Calculated lattice parameter b and mean nearest-neighbour distance (method SevenNet-l3i5, code SevenNet 0.13.0) are tabulated for 6 crystals of space group Cmcm that contain silver.

| crystal | b (Å) | mean nearest-neighbour distance (Å) |
|---|---|---|
| Ag2SiO3 | 6.907 | 1.8251 |
| CuAgS | 6.948 | 2.3322 |
| Ag2S | 7.360 | 2.4561 |
| K2AgAs | 8.002 | 3.0028 |
| K2AgSb | 8.357 | 3.1721 |
| Ag | 9.214 | 2.8505 |

K2AgSb marks the upper end of the mean nearest-neighbour distance range with 3.1721 Å, and Ag2SiO3 the lower end with 1.8251 Å. A larger lattice parameter b mostly goes with a larger mean nearest-neighbour distance. The trend does not hold for Ag compared with K2AgAs. With a lattice parameter b of 9.214 Å against 8.002 Å, Ag still has the smaller mean nearest-neighbour distance, 2.8505 Å against 3.0028 Å.